Elastic constant C12 and Debye temperature for a set of crystals that contain zinc

Below are 13 crystals that contain zinc. Their elastic constant C12 and Debye temperature were calculated using rigid-ion Morse as implemented in LAMMPS 22 Jul 2025.

\begin{tabular}{lrrr}
\hline
crystal & structure & C12 (GPa) & elastic Debye temperature (K) \\
\hline
Mg3ZnSi2O8 & R-3m & 121.5 & 783 \\
Mg3ZnO4 & Pm-3m & 109.4 & 754 \\
Mg5Zn2O7 & R-3m & 106.1 & 745 \\
ScZnAlO4 & R3m & 162.0 & 609 \\
Sc2ZnO4 & spinel & 125.4 & 606 \\
Mg3ZnSi2Sn2O12 & R3 & 139.0 & 573 \\
CaZnO2 & R3m & 70.1 & 528 \\
Ca4ZnO5 & R-3m & 103.9 & 526 \\
MnZnSn2O6 & R3 & 110.8 & 453 \\
MgZnO2 & P-4m2 & 76.7 & 415 \\
Mg4Zn3NiO8 & P3m1 & 127.0 & 415 \\
Zn2GeO4 & I-42d & 101.2 & 402 \\
ZnO & P6\_3mc & 141.4 & 383 \\
\hline
\end{tabular}

The values give no clear sign that elastic constant C12 and Debye temperature are connected in this set. Mg3ZnSi2Sn2O12 and ZnO have nearly the same elastic constant C12 (139.0 GPa and 141.4 GPa) but clearly different Debye temperatures (573 K and 383 K). The elastic constant C12 ranges from 70.1 GPa for CaZnO2 to 162.0 GPa for ScZnAlO4.